### Table of minimum direct gap, effective electron mass and effective hole mass for crystals of two elements

This table gathers calculated minimum direct gap, effective electron mass and effective hole mass for 7 crystals of two elements. The calculations were done in Elk 10.4.9 with LDA. The calculations start from structures that had already been relaxed with PBEsol.

| crystal | structure | minimum direct gap (eV) | electron mass (mₑ) | hole mass (mₑ) |
|---|---|---|---|---|
| CdS | zinc blende | 0.9 | 0.098 | 0.25 |
| SnO2 | P4_2/nmc | 1.0 | 0.147 | 1.02 |
| Y2Se3 | P-3m1 | 1.5 | 0.378 | 0.26 |
| AlAs | zinc blende | 1.8 | 0.313 | 0.22 |
| BAs | zinc blende | 3.3 | 0.294 | 0.23 |
| ZrO2 | fluorite | 3.7 | 0.742 | 0.71 |
| Li2O | antifluorite | 5.4 | 0.506 | 1.34 |

Li2O has the largest minimum direct gap here, 5.4 eV, while CdS has the smallest minimum direct gap, 0.9 eV. Crystals with a larger minimum direct gap mostly have a larger effective electron mass as well. BAs and Y2Se3 go against this. Although BAs has the larger minimum direct gap of the two, 3.3 eV against 1.5 eV, its effective electron mass is smaller, 0.294 mₑ against 0.378 mₑ. Taking only the 3 crystals that contain oxygen, we get a mean minimum direct gap of 3.4 eV. The other crystals give 1.9 eV.